Lattice parameter a and minimum direct gap of crystals of the CsCl type

I calculated the lattice parameter a and minimum direct gap of 7 crystals of the CsCl type with PW91, using GPAW, and collect the results in the table below.

| crystal | a (Å) | minimum direct gap (eV) |
|---|---|---|
| CsBr | 4.38 | 4.30 |
| CsH | 3.83 | 2.75 |
| CsCl | 4.18 | 5.07 |
| TlI | 4.26 | 2.03 |
| RbI | 4.48 | 3.59 |
| KI | 4.33 | 3.63 |
| CsI | 4.66 | 3.80 |

The lattice parameters a and minimum direct gaps in the table do not vary together in any evident manner. I find a mean minimum direct gap of 3.98 eV for the 4 crystals that contain caesium, and of 3.08 eV for the rest.